Values of density, effective hole mass and static permittivity for crystals that contain cadmium

The table lists the density, effective hole mass and static permittivity of 15 crystals that contain cadmium, calculated with r2SCAN in the unnamed code.

| crystal | structure | density (g/cm³) | hole mass (mₑ) | static relative permittivity |
|---|---|---|---|---|
| CdSiP2 | I-42d | 3.956 | 0.3 | 12.1 |
| MgCdSn2P4 | I-4 | 4.093 | 0.3 | 11.8 |
| MgCdGe2P4 | I-4 | 3.788 | 0.3 | 11.8 |
| Cd2SiGeN4 | I-4 | 6.396 | 1.1 | 11.2 |
| MgCdSi2P4 | I-4 | 3.125 | 0.4 | 11.0 |
| Zn5CdTe6 | P31m | 5.631 | 0.3 | 10.3 |
| BeCd4Se5 | I-4 | 5.456 | 0.3 | 10.0 |
| GaCd2AgSeS3 | Cm | 4.947 | 0.5 | 9.5 |
| AlGaCdSe4 | I-4 | 4.780 | 1.0 | 9.2 |
| CdS | zinc blende | 4.725 | 0.4 | 9.1 |
| CaCdSi2O6 | C2/c | 4.147 | 2.2 | 8.9 |
| MgCd3Se2S2 | Cmm2 | 4.593 | 0.4 | 8.7 |
| LiCdAgSiS4 | I-4 | 3.731 | 1.1 | 8.2 |
| Mg4BeCdTe6 | Cm | 4.266 | 0.5 | 8.1 |
| NaCdAgSiS4 | I-4 | 3.584 | 1.3 | 7.8 |

CdSiP2 has the highest static permittivity in the table, 12.1. The lowest is that of NaCdAgSiS4, 7.8. Crystals with a larger effective hole mass tend to have a lower static permittivity. An exception is Cd2SiGeN4: its effective hole mass is larger than that of CdS (1.1 mₑ against 0.4 mₑ), yet its static permittivity is higher (11.2 against 9.1). For the 4 members that contain phosphorus, the mean static permittivity is 11.7. For all other members it is 9.2.